Tabulated density and volume per atom for crystals of space group Imm2

For 9 crystals of space group Imm2, the density and volume per atom were computed with UPET 0.3.1 using PET-MAD-S 1.6. The values are collected in the table below.

| crystal | density (g/cm³) | volume per atom (Å³) |
|---|---|---|
| Nb2RuWN3 | 10.71 | 11.4 |
| HfTiMoN3 | 9.63 | 10.5 |
| TaNbP2 | 8.80 | 15.8 |
| Ti2Mo2CN | 6.99 | 12.4 |
| AlIn2N3 | 6.05 | 13.7 |
| Cu2SnTe3 | 6.05 | 28.7 |
| Cu2SiTe3 | 5.70 | 26.1 |
| MgCd2Te3 | 5.05 | 34.6 |
| Al3B2As3P2 | 3.57 | 18.1 |

Within this set, Nb2RuWN3 shows the highest density and Al3B2As3P2 the lowest. A higher density generally goes along with a smaller volume per atom in this table. A comparison of Cu2SnTe3 with Al3B2As3P2 runs the other way. With 6.05 g/cm³ against 3.57 g/cm³, the density of Cu2SnTe3 is higher, while its volume per atom, 28.7 Å³ against 18.1 Å³, is larger. In Cu2SnTe3 the atoms are heavier on average than in Al3B2As3P2, at 104.77 u compared with 38.93 u. That alone explains why Cu2SnTe3 is the denser crystal, even with its larger volume per atom, since density is mean atomic mass divided by volume per atom. The 4 crystals that contain nitrogen have a mean density of 8.35 g/cm³, compared with 5.83 g/cm³ for the rest.